The change in volume per atom and maximum gap near the Fermi level of 13 phosphorus-doped crystals were calculated with PBEsol. The program was VASP. The results are in the table.

| crystal | crystal structure | defect | change in volume (%) | max. gap near the Fermi level (eV) |
|---|---|---|---|---|
| ZnTe | zinc blende | P-doped, cell of 32 atoms | -2.5 | 1.31 |
| PbTe | rock salt | P-doped, cell of 32 atoms | -2.3 | 0.51 |
| Cd4TeSeS2 | I-42m | P-doped, cell of 32 atoms | -2.1 | 0.58 |
| Zn3Cd2Te2Se3 | R3m | P-doped, cell of 30 atoms | -1.4 | 0.47 |
| ZnCd2SeS2 | Imm2 | P-doped, cell of 30 atoms | -1.0 | 1.01 |
| Al3CuAs2Se2 | P-4m2 | P-doped, cell of 32 atoms | -0.7 | 0.98 |
| Al2In3As5 | Cm | P-doped, cell of 30 atoms | -0.7 | 0.48 |
| Al2SbAs | P3m1 | P-doped, cell of 36 atoms | -0.6 | 0.27 |
| Si6Ge5Sn | P3m1 | P-doped, cell of 36 atoms | -0.2 | 0.36 |
| SiO2 | P1 | P-doped, cell of 24 atoms | 1.1 | 2.76 |
| SnC | P6_3mc | P-doped, cell of 32 atoms | 3.7 | 0.53 |
| C | diamond | P-doped, cell of 32 atoms | 4.6 | 3.54 |
| SnSiO4 | C222_1 | P-doped, cell of 24 atoms | 5.2 | 1.07 |

The maximum gap near the Fermi level and the change in volume per atom show no clear relation in this table. P-doped C has the largest maximum gap near the Fermi level in the table, 3.54 eV. The smallest maximum gap near the Fermi level belongs to P-doped Al2SbAs, with 0.27 eV.